Calculated minimum direct gap and electron affinity of films that contain selenium

Listed below are the minimum direct gap and electron affinity of 12 films that contain selenium. The numbers come from calculations with r2SCAN as the method and the unnamed code as the code. The geometries come from a prior relaxation with PBE, a method other than the one used for the properties.

| crystal | crystal structure | film | minimum direct gap (eV) | electron affinity (eV) |
|---|---|---|---|---|
| Cd6TeSe2S3(10-10) | P31m | 13.0 Å | 1.67 | 4.29 |
| Sc2GeTe3Se(100) | Imm2 | 11.6 Å | 0.94 | 4.15 |
| ZnCdTeSe(11-20) | R3m | 15.3 Å | 1.56 | 4.14 |
| KSbSe2(001) | P2/c | 6.3 Å | 1.32 | 3.74 |
| Cd5Te4Se(010) | R3m | 9.3 Å | 1.73 | 3.93 |
| Pb4TeSeS2(11-20) | R3m | 8.8 Å | 1.60 | 3.38 |
| Cd2HgTe2Se(010) | Imm2 | 6.9 Å | 1.36 | 4.08 |
| ZnCd3Se2S2(010) | Cm | 10.4 Å | 1.87 | 4.19 |
| BiSbSe3(100) | Pnma | 17.4 Å | 1.34 | 4.35 |
| ZrCdSeC(11-20) | P3m1 | 8.0 Å | 1.34 | 3.61 |
| Pb3Se2S(001) | Immm | 19.6 Å | 0.57 | 4.10 |
| ZnCdSe2(11-20) | R3m | 4.2 Å | 2.49 | 3.60 |

The electron affinity and the minimum direct gap show no clear relation in this table.